Effective hole mass and band gap in a set of crystals that contain tellurium

Each row is one of 7 crystals that contain tellurium. The effective hole mass and band gap come from calculations with PBE+D3(BJ). The program was GPAW 26.7.0.

```json
[
  {"crystal": "WMo3Te2SeS5 (Pm)", "hole mass (mₑ)": 2.40, "band gap (eV)": 0.415},
  {"crystal": "Mo2TeSe3 (Pmm2)", "hole mass (mₑ)": 1.14, "band gap (eV)": 0.678},
  {"crystal": "Mo5Te3Se7 (Cm)", "hole mass (mₑ)": 1.06, "band gap (eV)": 0.658},
  {"crystal": "Mo2TeSe3 (Pmn2_1)", "hole mass (mₑ)": 1.05, "band gap (eV)": 0.708},
  {"crystal": "Ga3Te2S (C2/m)", "hole mass (mₑ)": 0.38, "band gap (eV)": 0.845},
  {"crystal": "Ga3Te2Se (C2/m)", "hole mass (mₑ)": 0.32, "band gap (eV)": 0.784},
  {"crystal": "Ga6TeSe3S2 (P321)", "hole mass (mₑ)": 0.27, "band gap (eV)": 1.024}
]
```

Ga6TeSe3S2 has the largest band gap in the table, at 1.024 eV. WMo3Te2SeS5 has the smallest band gap, at 0.415 eV. Crystals with a larger band gap tend to have a smaller effective hole mass. The rule is not strict. Mo2TeSe3 (Pmm2) and Mo5Te3Se7 break the pattern. With 0.678 eV against 0.658 eV, Mo2TeSe3 (Pmm2) has the larger band gap. Its effective hole mass of 1.14 mₑ is larger than the 1.06 mₑ of Mo5Te3Se7. The mean band gap is 0.615 eV for the 4 crystals that contain molybdenum, and 0.884 eV for the rest.